## Table of band gap, maximum instantaneous d-shell moment and maximum lasting d-shell moment for crystals of 5 elements

For 18 crystals of 5 elements, the table gives band gap, maximum instantaneous d-shell moment and maximum lasting d-shell moment as calculated with PBEsol+DMFT in w2dynamics. Before these calculations, all structures had been relaxed with r2SCAN. The DMFT results are for the paramagnetic state at 600 K. Unlike the other columns, the mean atomic mass comes from the formula alone.

```
crystal                 band gap (eV)  max. instantaneous moment of a d shell (μB)  max. lasting moment of a d shell (μB)  mean atomic mass (u)
ZrHfTiAlN (Amm2)                  0.0                                         1.58                                  0.097                    72
Sr2TiTaNi2As4 (C222)              0.0                                         1.64                                  0.275                    82
TaVSi2AsP (P4mm)                  0.0                                         1.79                                  0.094                    66
Ta2V2Si4As3P (I4mm)               0.0                                         1.79                                  0.096                    69
TiZnCu2Se2S2 (Ama2)               0.0                                         1.53                                  0.374                    58
Ta2V2Si4AsP3 (I4mm)               0.0                                         1.79                                  0.079                    62
BaSrHfNbO6 (F-43m)                0.0                                         1.48                                  0.370                    59
MnCuAgSnSe4 (I-4)                 0.4                                         4.55                                  4.512                    83
NaLi2Lu3Rh3Sb3 (Imm2)             0.4                                         1.13                                  0.000                   103
TiZnCu2Se2S2 (Fmm2)               0.4                                         1.48                                  0.037                    58
TiZnCu2Se2S2 (C2)                 0.5                                         1.48                                  0.036                    58
MnAlCdAgO4 (I-4)                  1.3                                         4.83                                  4.811                    46
Ba2Fe2Se2Br2O (I4/mmm)            1.6                                         3.88                                  3.863                    80
Sr2FeCuSO3 (P4/nmm)               1.7                                         4.68                                  4.646                    47
Ba2Fe2H2Se2O (I4/mmm)             1.8                                         3.84                                  3.816                    62
Ba2Fe2Se2OF2 (I4/mmm)             1.9                                         3.85                                  3.820                    66
Ba2Fe2Se2Cl2O (I4/mmm)            2.0                                         3.87                                  3.851                    70
Ca2Fe2BrClO4 (Cm)                 4.1                                         4.74                                  4.710                    37
```

Crystals with a larger maximum lasting d-shell moment mostly have a larger maximum instantaneous d-shell moment as well. Against this tendency, BaSrHfNbO6 has a larger maximum lasting d-shell moment than Ta2V2Si4AsP3 (0.370 μB against 0.079 μB) and yet a smaller maximum instantaneous d-shell moment (1.48 μB against 1.79 μB). The maximum lasting d-shell moment ranges from 0.000 μB for NaLi2Lu3Rh3Sb3 to 4.811 μB for MnAlCdAgO4.

Whether each of these crystals can actually be made is not shown by such calculations, and some are known only on paper.